Below are calculated values for 16 crystals that contain yttrium. The table gives the Poisson's ratio, mean nearest-neighbour distance and bulk modulus, computed with PET-MAD-S 1.6+D3(BJ) in UPET 0.3.1.

```
crystal	structure	Poisson's ratio	mean nearest-neighbour distance (Å)	bulk modulus (GPa)
YGa2N3	P-3m1	0.2963	2.193	215.4
YScGaN3	Pmmm	0.2741	2.214	189.1
YSc5InN7	Cm	0.1951	2.228	185.9
YScInN3	Imm2	0.2487	2.289	184.7
YScInN3	Pmmm	0.2422	2.309	184.3
Y2Sc3In2N7	Imm2	0.2344	2.282	183.1
YIn2N3	P-3m1	0.2567	2.348	172.9
YGa4InN6	Cm	0.3062	1.982	169.3
Y3In5N8	Cmm2	0.2600	2.323	168.9
YAlGa3In3N8	Pm	0.3182	1.992	157.9
YScAl4N6	Pm	0.1194	2.035	123.6
YInN2	R3m	0.3638	2.189	121.3
Y4AlGa3N8	Pm	0.3718	2.006	118.1
Li2LuYF8	I-4	0.3252	1.929	88.7
Y5AlP6	P-6m2	0.3880	2.691	69.0
YAgS2	P3m1	0.3810	2.555	65.9
```

In general, a higher bulk modulus goes with a lower Poisson's ratio. Compare YGa2N3 with YScAl4N6. The bulk modulus is 215.4 GPa for YGa2N3 and 123.6 GPa for YScAl4N6. The Poisson's ratio is 0.2963 for YGa2N3 and 0.1194 for YScAl4N6, so it is higher for the crystal with the higher bulk modulus. Y5AlP6 has the highest Poisson's ratio in the table, 0.3880. YScAl4N6 has the lowest, 0.1194.